The numbers below are calculated, not measured: minimum direct gap, volume per atom and density for 6 crystals that contain hydrogen, obtained with TPSS in VASP 6.6.1. Unlike the other columns, the mean atomic mass is simply worked out from the formula.

| crystal | structure | minimum direct gap (eV) | mean atomic mass (u) | volume per atom (Å³) | density (g/cm³) |
|---|---|---|---|---|---|
| K2PtH6 | Fm-3m | 4.5 | 31.0 | 15.431 | 3.34 |
| CaGaSiH | P3m1 | 1.4 | 34.7 | 16.999 | 3.39 |
| BaSrH4 | P4/mmm | 1.5 | 38.2 | 18.829 | 3.37 |
| CaGaGeH | P3m1 | 1.0 | 45.9 | 17.450 | 4.36 |
| CaGaSnH | P3m1 | 0.9 | 57.4 | 20.253 | 4.70 |
| IrHS2 | R3m | 1.7 | 64.3 | 17.126 | 6.24 |

The minimum direct gap ranges from 0.9 eV for CaGaSnH up to 4.5 eV for K2PtH6. On the whole, minimum direct gap and volume per atom move in opposite directions here. Where the minimum direct gap is larger, the volume per atom is usually smaller. Compare BaSrH4 with CaGaSiH. Although BaSrH4 has the larger minimum direct gap, 1.5 eV against 1.4 eV, its volume per atom of 18.829 Å³ is larger than that of CaGaSiH, 16.999 Å³. These numbers do not show which of the crystals can be made. Some of them have so far only been described on paper.